Computed Debye temperature, density, shear modulus and volume per atom for a set of crystals of space group R3m that contain nitrogen

The table below lists the Debye temperature, density, shear modulus and volume per atom of 9 crystals of space group R3m that contain nitrogen, all calculated with PET-OMat-S in UPET.

| crystal | elastic Debye temperature (K) | density (g/cm³) | shear modulus (GPa) | volume per atom (Å³) |
|---|---|---|---|---|
| In4Sb2PN | 134.82 | 5.48 | 8.12 | 28.305 |
| AlIn4P2N3 | 309.99 | 5.28 | 31.86 | 18.550 |
| TaNb2VN4 | 447.71 | 9.31 | 80.00 | 10.563 |
| Nb4MoCN4 | 478.36 | 8.06 | 81.71 | 11.035 |
| Hf2Ti2N3 | 447.00 | 9.72 | 92.41 | 12.072 |
| Nb4WCN4 | 482.70 | 9.38 | 96.65 | 11.042 |
| AlBAsN | 682.51 | 4.15 | 96.73 | 12.680 |
| TiNb4CN4 | 593.33 | 7.44 | 115.89 | 10.878 |
| Nb4CrCN4 | 593.83 | 7.62 | 118.46 | 10.711 |

A higher shear modulus and a higher Debye temperature tend to go together in these crystals, even if not every crystal fits the pattern. Look at Hf2Ti2N3 and TaNb2VN4 to see that the rule is not strict: Hf2Ti2N3 has a higher shear modulus (92.41 GPa against 80.00 GPa), but a lower Debye temperature (447.00 K against 447.71 K). Compare Nb4CrCN4 593.83 K, Nb4MoCN4 478.36 K, Nb4WCN4 482.70 K. These crystals differ in one element only, taken from successive periods of the same group, yet the Debye temperature does not move steadily one way.